### Crystals of space group R3c that contain oxygen: maximum atomic spin moment, mean nearest-neighbour distance and density

Using VASP, the maximum atomic spin moment, mean nearest-neighbour distance and density were calculated at the r2SCAN level for 8 crystals of space group R3c that contain oxygen, and the values are summarised in the following table.

| crystal | max. spin moment of an atom (μB) | mean nearest-neighbour distance (Å) | density (g/cm³) |
|---|---|---|---|
| AlFeO3 | 4.13 | 1.8887 | 4.7 |
| TiNiO3 | 1.60 | 1.8963 | 5.1 |
| VFeO3 | 3.88 | 1.9464 | 5.1 |
| MnFeO3 | 4.06 | 1.9688 | 5.2 |
| VGaO3 | 1.87 | 1.9357 | 5.6 |
| VInO3 | 1.86 | 2.0185 | 6.3 |
| InFeO3 | 4.14 | 1.9782 | 6.3 |
| HfNiO3 | 1.61 | 2.0292 | 8.6 |

At 8.6 g/cm³, the density of HfNiO3 is the highest in the set. The lowest value, 4.7 g/cm³, belongs to AlFeO3. A larger mean nearest-neighbour distance is, on the whole, accompanied by a higher density. VFeO3 and VGaO3 depart from this pattern: with 1.9464 Å against 1.9357 Å, VFeO3 has the larger mean nearest-neighbour distance, yet its density of 5.1 g/cm³ is lower than the 5.6 g/cm³ found for VGaO3. Separating the table into the 4 crystals that contain iron and the others gives mean densities of 5.3 g/cm³ and 6.4 g/cm³ respectively.